The table lists minimum optical phonon frequency and volume per atom for 9 crystals that contain phosphorus, calculated with PBE+D4 in CP2K.

| crystal | structure | min. optical phonon at Γ (cm⁻¹) | volume per atom (Å³) |
|---|---|---|---|
| Li2AuP | P6_3/mmc | 23 | 14.938 |
| Al3AsP2 | Imm2 | 109 | 21.102 |
| AlGa2As2P | I-4m2 | 17 | 21.979 |
| GaTlP2 | R3m | 46 | 23.767 |
| AlIn2AsP2 | P3m1 | 43 | 24.744 |
| Hg2PCl | P3m1 | 14 | 28.674 |
| In3SbAsP | Cm | 41 | 29.695 |
| Hg2PBr | R3m | 16 | 30.063 |
| In2SbP | P-4m2 | 44 | 30.298 |

In this set, volumes per atom do not follow minimum optical phonon frequencies in any clear way. The highest minimum optical phonon frequency belongs to Al3AsP2 (109 cm⁻¹), the lowest to Hg2PCl (14 cm⁻¹). The 3 crystals that contain aluminium have a mean minimum optical phonon frequency of 56 cm⁻¹, the rest 31 cm⁻¹.